## Crystals that contain zinc: calculated elastic constant C11, elastic constant C13 and minimum optical phonon frequency

The table below lists the elastic constant C11, elastic constant C13 and minimum optical phonon frequency of 9 crystals that contain zinc, all calculated with MACE-MPA-0+D3(BJ) in MACE 0.3.16.

| crystal | structure | C11 (GPa) | C13 (GPa) | min. optical phonon at Γ (cm⁻¹) |
|---|---|---|---|---|
| Cs2Zn3N2O | P6/mmm | 48.12 | 1 | -131 |
| ZnAl2SnO6 | P-3m1 | 282.90 | 77 | 62 |
| HfZnO3 | R3c | 235.03 | 75 | 41 |
| Cs2Zn3SeN2 | P6/mmm | 60.93 | -1 | -99 |
| MgZn2Se3 | P3m1 | 89.24 | 37 | 26 |
| MnZnPCl | R3m | 82.58 | 0 | 69 |
| MgZn5O6 | R3 | 197.72 | 102 | 97 |
| Zn3Hg3SeS5 | P3m1 | 80.64 | 44 | 18 |
| CaZn2O3 | P3m1 | 142.49 | 72 | 51 |

- On the whole, crystals with a higher minimum optical phonon frequency also tend to have a higher elastic constant C11, although the trend is not without exceptions.
- A counterexample is MnZnPCl, whose minimum optical phonon frequency (69 cm⁻¹) is higher than that of HfZnO3 (41 cm⁻¹) but whose elastic constant C11 (82.58 GPa) is lower than the value for HfZnO3 (235.03 GPa).
- The same holds for MgZn5O6 relative to ZnAl2SnO6, where the minimum optical phonon frequency is higher for MgZn5O6 (97 cm⁻¹ versus 62 cm⁻¹) while the elastic constant C11 is lower for MgZn5O6, at 197.72 GPa against 282.90 GPa.

For reading the phonon table, a negative frequency is the usual way of writing an imaginary one, and it tells us that the structure is not stable in the form considered here.